Calculated density, mean nearest-neighbour distance and formation energy for crystals that contain iridium

Here we look at 15 crystals that contain iridium. Their density, mean nearest-neighbour distance and formation energy were calculated with PBE in VASP 6.6.1 and are given in the table. Note for the mean atomic mass: it comes from the formula alone, not from the calculations.

```
crystal      structure  mean atomic mass (u)  density (g/cm³)  mean nearest-neighbour distance (Å)  formation energy (eV/atom)
GaIr2Bi          P-6m2                165.79           14.136                                 2.65                       0.007
In2Ir             Fddd                140.62           11.379                                 2.76                      −0.159
ScIr6AsP3          P-6                124.19           13.508                                 2.34                      −0.525
IrMo3            Pm-3n                120.02           12.821                                 2.57                      −0.101
CoNiIr2Ru4      P4/mmm                113.29           14.199                                 2.63                       0.079
Pt3IrSi4            Pm                111.22           12.241                                 2.43                      −0.706
PdIrSi           P-62m                108.91           12.509                                 2.43                      −0.535
Co5Ag6Ir          P3m1                 94.51           10.638                                 2.62                       0.301
Al3CoPtIr         P4mm                 87.86           10.880                                 2.56                      −0.813
LaIrPb2O6          R-3                 84.15            9.020                                 2.15                      −1.553
Ni3IrSi2Ge2       I4mm                 71.22            8.983                                 2.43                      −0.342
NiIr2Si6         P-3m1                 67.96            7.562                                 2.42                      −0.457
Cr6IrRuN2       P4/mmm                 63.33            9.518                                 2.06                      −0.234
SrCaIr2O6         Amm2                 60.81            8.309                                 2.11                      −1.661
Cu2IrOsO6          R-3                 60.55            9.409                                 1.93                      −0.654
```

In2Ir has the largest mean nearest-neighbour distance here, 2.76 Å, while Cu2IrOsO6 has the smallest mean nearest-neighbour distance, 1.93 Å. As a rule of thumb for this table, the mean atomic mass is higher in crystals whose mean nearest-neighbour distance is larger. Not every pair fits. Co5Ag6Ir has a mean nearest-neighbour distance of 2.62 Å and ScIr6AsP3 one of 2.34 Å, so the mean nearest-neighbour distance of Co5Ag6Ir is larger, but the mean atomic mass of Co5Ag6Ir is lower: 94.51 u, compared with 124.19 u for ScIr6AsP3.